Minimum direct gap and density for a set of crystals that contain oxygen

The following table summarises the minimum direct gap and density obtained so far for 10 crystals that contain oxygen. Every value comes from a calculation with r2SCAN, run in VASP.

| crystal | minimum direct gap (eV) | density (g/cm³) |
|---|---|---|
| SrLi2Ta2O7 (I4/mmm) | 3.11 | 6.74 |
| LuNbO4 (P2/c) | 4.07 | 7.77 |
| Sr2HfTiO6 (C2/m) | 3.16 | 6.47 |
| KZnCO3F (P-6m2) | 2.09 | 3.50 |
| K3LiO2 (Pn-3m) | 2.06 | 2.25 |
| Na2CO3 (P6_3/mmc) | 4.03 | 2.45 |
| SrAs2O6 (P-31m) | 4.61 | 4.92 |
| YScB2O6 (R-3) | 5.17 | 3.82 |
| In2SiGeO7 (Cm) | 3.15 | 5.34 |
| TiGeO4 (P321) | 4.35 | 2.63 |

The density ranges from 2.25 g/cm³ for K3LiO2 up to 7.77 g/cm³ for LuNbO4. No consistent trend links the density to the minimum direct gap across these crystals.